## Calculated distance to the site's neighbours and maximum gap near the Fermi level of arsenic-doped crystals that contain silicon

Below, the distance to the site's neighbours and maximum gap near the Fermi level are listed for 10 arsenic-doped crystals that contain silicon. These values were obtained from calculations with PBEsol in VASP.

| crystal | crystal structure | defect | mean distance to neighbours (Å) | max. gap near the Fermi level (eV) |
|---|---|---|---|---|
| RuSi | P2_13 | As-doped, cell of 32 atoms | 2.74 | 0.215 |
| Si3Ge | P-4m2 | As-doped, cell of 32 atoms | 2.43 | 0.272 |
| Si7Ge | Pmm2 | As-doped, cell of 32 atoms | 2.42 | 0.274 |
| SiGe | zinc blende | As-doped, cell of 32 atoms | 2.43 | 0.378 |
| Si4SnC5 | I-4m2 | As-doped, cell of 50 atoms | 2.25 | 0.885 |
| TiSiC2 | P3m1 | As-doped, cell of 36 atoms | 2.44 | 0.917 |
| SiC | zinc blende | As-doped, cell of 54 atoms | 2.20 | 1.002 |
| Ti3SiO8 | P-4m2 | As-doped, cell of 24 atoms | 2.39 | 1.267 |
| Si3SnO8 | Cmmm | As-doped, cell of 48 atoms | 2.22 | 1.476 |
| Ca3SiO5 | R3m | As-doped, cell of 27 atoms | 2.22 | 2.705 |

- The largest distance to the site's neighbours in the table is found for As-doped RuSi (2.74 Å), and the smallest for As-doped SiC (2.20 Å).
- The distance to the site's neighbours and the maximum gap near the Fermi level broadly run in opposite directions: the crystals with a larger distance to the site's neighbours mostly have a smaller maximum gap near the Fermi level.
- An exception is seen with As-doped TiSiC2 and As-doped Si7Ge: As-doped TiSiC2 has the larger distance to the site's neighbours (2.44 Å against 2.42 Å), yet its maximum gap near the Fermi level (0.917 eV) is larger than that of As-doped Si7Ge (0.274 eV).